### Bulk modulus and volume per atom across crystals of two elements

Here we have 9 crystals of two elements, and for each one the table lists the bulk modulus and volume per atom, all calculated with EAM in LAMMPS.

| crystal | structure | bulk modulus (GPa) | volume per atom (Å³) |
|---|---|---|---|
| Ag5Au4 | I4/mmm | 121.7 | 16.86 |
| TaW7 | P2/m | 294.4 | 16.06 |
| NiAg3 | Pmm2 | 113.0 | 15.92 |
| AuPd3 | Cmmm | 182.2 | 15.28 |
| CoAg | NiAs type | 149.4 | 14.30 |
| Cu6Au | R-3m | 124.1 | 12.83 |
| Co4Ag | C2 | 162.0 | 12.45 |
| Ni5Pd2 | Immm | 151.8 | 12.21 |
| FeNi7 | Fm-3m | 170.6 | 10.98 |

Of all the crystals here, TaW7 gives the highest bulk modulus, 294.4 GPa, and NiAg3 the lowest bulk modulus, 113.0 GPa. Here the volume per atom doesn't say much about the bulk modulus, and the two don't line up in any clear way.